# Results for sheets that contain molybdenum: minimum direct gap and ionisation energy

Each row gives the calculated minimum direct gap and ionisation energy for one of 10 sheets that contain molybdenum. The calculations used r2SCAN+D3(BJ), run in the unnamed code.

| crystal | form | minimum direct gap (eV) | ionisation energy (eV) |
|---|---|---|---|
| CdMoTeO6 | 2 layers | 3.580 | 8.3 |
| WMoO4 | single layer | 1.966 | 6.7 |
| WMo2S6 | single layer | 1.717 | 6.1 |
| NbReMoS6 | single layer | 1.386 | 5.8 |
| MoS2 | 2 layers | 1.781 | 5.7 |
| MoSeS | 4 layers | 1.580 | 5.3 |
| WMoSe2S2 | 5 layers | 1.470 | 5.2 |
| Mo5Te2Se8 | 2 layers | 1.418 | 5.2 |
| WMoTe2S2 | 2 layers | 1.165 | 5.1 |
| WMoTe4 | single layer | 1.164 | 4.9 |

The minimum direct gap ranges from 1.164 eV for WMoTe4 to 3.580 eV for CdMoTeO6. The ionisation energy and the minimum direct gap broadly increase together across the table. NbReMoS6 and MoSeS depart from this. NbReMoS6 has the higher ionisation energy (5.8 eV against 5.3 eV), yet its minimum direct gap is smaller (1.386 eV against 1.580 eV).